Point defects in crystals that contain aluminium: distance to the site's neighbours and change in volume per atom

What follows are the calculated distance to the site's neighbours and change in volume per atom of 12 point defects in crystals that contain aluminium. The method was PBE, and the program was VASP.

```json
[
  {"crystal": "Al2GaIn3Sb6", "crystal structure": "P-4m2", "defect": "Ge-doped, cell of 24 atoms", "mean distance to neighbours (Å)": 2.7614, "change in volume (%)": -0.59},
  {"crystal": "Al2SbAs", "crystal structure": "P-4m2", "defect": "Sn-doped, cell of 32 atoms", "mean distance to neighbours (Å)": 2.8022, "change in volume (%)": 1.94},
  {"crystal": "AlCuO2", "crystal structure": "P6_3/mmc", "defect": "Ga-doped, cell of 32 atoms", "mean distance to neighbours (Å)": 1.9917, "change in volume (%)": 1.45},
  {"crystal": "Al2GaP3", "crystal structure": "P3m1", "defect": "Pb-doped, cell of 24 atoms", "mean distance to neighbours (Å)": 2.6726, "change in volume (%)": 3.57},
  {"crystal": "Li2VAlO4", "crystal structure": "P2/m", "defect": "Sn-doped, cell of 32 atoms", "mean distance to neighbours (Å)": 2.0910, "change in volume (%)": 4.83},
  {"crystal": "Al3BSb2As2", "crystal structure": "Pmm2", "defect": "Si-doped, cell of 32 atoms", "mean distance to neighbours (Å)": 2.6046, "change in volume (%)": 2.42},
  {"crystal": "AlSb", "crystal structure": "wurtzite", "defect": "Sn-doped, cell of 36 atoms", "mean distance to neighbours (Å)": 2.8918, "change in volume (%)": 1.56},
  {"crystal": "AlAuO2", "crystal structure": "R-3m", "defect": "N-doped, cell of 28 atoms", "mean distance to neighbours (Å)": 1.9455, "change in volume (%)": -0.28},
  {"crystal": "Al3Ga2Sb4As", "crystal structure": "R3m", "defect": "25% Hg", "mean distance to neighbours (Å)": 2.8364, "change in volume (%)": 1.43},
  {"crystal": "Hf2Al4C5", "crystal structure": "R-3m", "defect": "8.33% In", "mean distance to neighbours (Å)": 2.2481, "change in volume (%)": 1.99},
  {"crystal": "AlIn5Sb6", "crystal structure": "Cm", "defect": "Cd-doped, cell of 24 atoms", "mean distance to neighbours (Å)": 2.8305, "change in volume (%)": -0.58},
  {"crystal": "AlGa2Sb3", "crystal structure": "Cm", "defect": "16.7% Te", "mean distance to neighbours (Å)": 2.8059, "change in volume (%)": 2.87}
]
```

The change in volume per atom is largest for Sn-doped Li2VAlO4 (4.83 %) and smallest for Ge-doped Al2GaIn3Sb6 (-0.59 %). Knowing the change in volume per atom of a crystal here says little about its distance to the site's neighbours.